Calculated surface energy, net spin moment per atom and mean nearest-neighbour distance for films that contain cobalt

Below are 13 films that contain cobalt with their surface energy, net spin moment per atom and mean nearest-neighbour distance. Each value was calculated in VASP 6.6.1 with PBEsol.

| crystal | crystal structure | film | surface energy (J/m²) | net moment per atom (μB) | mean nearest-neighbour distance (Å) |
|---|---|---|---|---|---|
| FeCo4(110) | I4/mmm | 3.5 Å | 2.8 | 2.007 | 2.338 |
| CoNi3(100) | I4/mmm | 5.2 Å | 2.7 | 0.981 | 2.411 |
| CoNiPt(11-20) | P3m1 | 6.6 Å | 2.4 | 1.008 | 2.397 |
| MnCo2Ge(110) | Heusler | 4.0 Å | 2.2 | 1.138 | 2.387 |
| Fe2CoPt(001) | Cmcm | 4.1 Å | 2.1 | 2.043 | 2.404 |
| CoPd(11-20) | WC type | 9.3 Å | 2.1 | 1.115 | 2.435 |
| CoCu(100) | C2/m | 8.1 Å | 2.0 | 0.808 | 2.394 |
| ZrGaCo2(110) | Heusler | 8.5 Å | 2.0 | 0.000 | 2.499 |
| Al2CoCu(110) | P4/mmm | 6.1 Å | 1.8 | 0.040 | 2.450 |
| ZnCo(11-20) | WC type | 5.1 Å | 1.8 | 0.708 | 2.360 |
| Al3Co(11-20) | R-3m | 7.0 Å | 1.6 | 0.204 | 2.463 |
| InCo(110) | CsCl type | 13.0 Å | 1.3 | 0.029 | 2.625 |
| CoSi(110) | CsCl type | 11.7 Å | 1.1 | 0.197 | 2.330 |

- Crystals with a larger net spin moment per atom mostly have a higher surface energy as well. There are exceptions.
- Fe2CoPt(001) is an exception. Its net spin moment per atom is larger than that of CoNi3(100) (2.043 μB against 0.981 μB). Yet its surface energy is lower: 2.1 J/m² against 2.7 J/m².
- Compare FeCo4(110) (net spin moment per atom 2.007 μB, surface energy 2.8 J/m²) with Fe2CoPt(001) (net spin moment per atom 2.043 μB, surface energy 2.1 J/m²). The net spin moment per atom is close, the surface energy is clearly different.
- The net spin moment per atom is largest for Fe2CoPt(001) and smallest for ZrGaCo2(110). The values are 2.043 μB and 0.000 μB.